Crystals that contain platinum: calculated mean nearest-neighbour distances

We calculated the mean nearest-neighbour distances of 15 crystals that contain platinum with PBE in VASP 6.6.1. The table gives the values. Unlike the other columns, the mean atomic mass did not come from the calculations. It followed directly from the formula.

```
crystal               mean nearest-neighbour distance (Å)  mean atomic mass (u)
Hg2Pt (antifluorite)                                 2.83                 198.8
Pt6GeSn (P4/mmm)                                     2.81                 170.2
TiPt3 (Cu3Au type)                                   2.79                 158.3
PdPt2 (P-3m1)                                        2.79                 165.5
BaPtAs (P2_13)                                       2.76                 135.8
FePt3 (Pmmm)                                         2.72                 160.3
Al7Pt3WMo (P312)                                     2.69                  87.8
Ti2PdPtSiGe (Pmm2)                                   2.56                  83.0
Cu6Pt (C2/m)                                         2.55                  82.3
NiPt3Si3Ge (Pm)                                      2.42                 100.1
Ni3PdPt2Si3 (Amm2)                                   2.41                  84.1
NiPtRu2Si4 (Pm)                                      2.39                  71.0
CoPtSi2 (Pmm2)                                       2.35                  77.5
Pt3RhO8 (P2/m)                                       2.01                  68.0
Li2Pt3SN8 (R-3m)                                     1.91                  53.1
```

Of the crystals in the table, Hg2Pt had the largest mean nearest-neighbour distance, at 2.83 Å, and Li2Pt3SN8 the smallest mean nearest-neighbour distance, at 1.91 Å. Across the table, the mean nearest-neighbour distance was generally larger for crystals whose mean atomic mass was higher. NiPt3Si3Ge did not follow this tendency. Its mean atomic mass was higher than that of Ti2PdPtSiGe (100.1 u against 83.0 u), yet its mean nearest-neighbour distance was smaller, at 2.42 Å against 2.56 Å.